Calculated maximum shift of a host atom, defect formation energy and density of states near the Fermi level of point defects in crystals that contain arsenic

Calculations with r2SCAN in VASP 6.6.1 gave the maximum shift of a host atom, defect formation energy and density of states near the Fermi level of the 7 point defects in crystals that contain arsenic in this table.

```
crystal,crystal structure,defect,max. shift of a host atom (Å),defect formation energy (eV),DOS within 0.4 eV of the Fermi level (states/eV per atom)
Ga2AsN,P3m1,"Ga vacancy (3-fold site), cell of 35 atoms",0.5,1.2,0.15
ScAs,rock salt,"Li interstitial, cell of 33 atoms",0.2,0.6,0.14
ZnSnAs2,R3m,"Zn vacancy, cell of 27 atoms",0.2,2.5,0.20
LuZnCuAs2,P3m1,"Cu interstitial, cell of 31 atoms",0.1,1.7,0.16
GaInAsN,P3m1,"Cu interstitial, cell of 37 atoms",0.1,1.7,0.06
CdPd5As,P4/mmm,"Pd-on-As antisite, cell of 28 atoms",0.1,3.5,0.57
TaNb5As6,P-6m2,"Nb vacancy (site 2 of 3), cell of 35 atoms",0.1,4.0,0.50
```

Crystals with a higher density of states near the Fermi level mostly have a higher defect formation energy. The Ga vacancy in Ga2AsN and the Cu interstitial in GaInAsN go against it. Although the density of states near the Fermi level of the Ga vacancy in Ga2AsN (0.15 states/eV per atom) is higher than that of the Cu interstitial in GaInAsN (0.06 states/eV per atom), its defect formation energy (1.2 eV) is lower than the 1.7 eV of the Cu interstitial in GaInAsN. The Pd-on-As antisite in CdPd5As has the highest density of states near the Fermi level in the table, 0.57 states/eV per atom. The Cu interstitial in GaInAsN has the lowest density of states near the Fermi level, 0.06 states/eV per atom. Neutral defects only, with energies for exchange of atoms with the pure elements.